**Calculated mean nearest-neighbour distance and density for crystals that contain cerium**

Here we compare mean nearest-neighbour distance and density for 16 crystals that contain cerium. The values come from calculations with PBEsol, run in GPAW. The mean atomic mass is not a calculated result. It follows from the formula.

```
crystal                    mean atomic mass (u)  mean nearest-neighbour distance (Å)  density (g/cm³)
Ce2GaSb4As (I4mm)                         114.0                                3.106            8.021
LaCe2Ir9 (R3m)                            179.1                                2.736           16.829
CeMo2Si2C (P4/mmm)                         66.7                                2.266            7.171
CeHfN2 (P4/mmm)                            86.7                                2.373           10.690
BaCeO3 (cubic perovskite)                  65.1                                2.395            6.245
La2CeIr9 (R3m)                            179.0                                2.738           16.627
CeGa2Pd2 (P4/nmm)                          98.5                                2.626            8.873
CeHfO4 (P4/mmm)                            63.8                                2.234            8.899
CeAg2Ge2 (I4/mmm)                         100.2                                2.656            8.498
CeIr2P2 (P4/nmm)                          117.3                                2.508           12.077
Ce2AlRuO6 (P4/mmm)                         50.4                                2.034            7.516
Ce2ZrO6 (P-3m1)                            51.9                                2.241            6.984
BaNaCeNbO6 (F-43m)                         48.9                                2.204            5.478
CeGa6Pd (P4/mmm)                           83.1                                2.591            7.558
CeO2 (fluorite)                            57.4                                2.340            7.241
CeAl2Ni (Cmcm)                             63.2                                2.528            5.833
```

There is a tendency here. Crystals with a higher mean atomic mass mostly show a larger mean nearest-neighbour distance too. CeMo2Si2C goes against this. Its mean atomic mass is higher than that of CeAl2Ni, 66.7 u against 63.2 u. Yet its mean nearest-neighbour distance is smaller: 2.266 Å against 2.528 Å. Ce2GaSb4As has the largest mean nearest-neighbour distance in the table, at 3.106 Å. Ce2AlRuO6 has the smallest mean nearest-neighbour distance, at 2.034 Å.

Not all of these crystals may be possible to make. The calculations do not settle this, and some exist only on paper.